This entry collects volume per atom and Young's modulus for 9 crystals that contain sodium. None of the values is measured: I calculated all of them in VASP with PBEsol.

| crystal | volume per atom (Å³) | Young's modulus (GPa) |
|---|---|---|
| NaIrS2 (P-3m1) | 17.823 | 103.18 |
| NaLiTa2O6 (R32) | 11.296 | 212.40 |
| K7NaSe4 (P-43m) | 35.530 | 20.92 |
| NaLiBr2 (P4/mmm) | 23.220 | 36.53 |
| Na4I3Br (Pm-3m) | 31.149 | 24.85 |
| BaNa4S2Cl2 (P4/mmm) | 29.526 | 20.03 |
| NaCeTi2O6 (Fm-3m) | 11.371 | 268.36 |
| NaTlGeF6 (F-43m) | 15.755 | 39.98 |
| BaNaHfNbO6 (F-43m) | 13.315 | 262.81 |

On the whole, the Young's modulus is lower where the volume per atom is larger. Compare NaIrS2 and NaTlGeF6. Although the volume per atom of NaIrS2 (17.823 Å³) is larger than that of NaTlGeF6 (15.755 Å³), the Young's modulus of NaIrS2 (103.18 GPa) is higher than that of NaTlGeF6 (39.98 GPa). No crystal here exceeds the volume per atom of K7NaSe4, which is 35.530 Å³, and none falls below that of NaLiTa2O6, which is 11.296 Å³.

I cannot tell from these calculations whether every one of these crystals can be made. Some are known only on paper.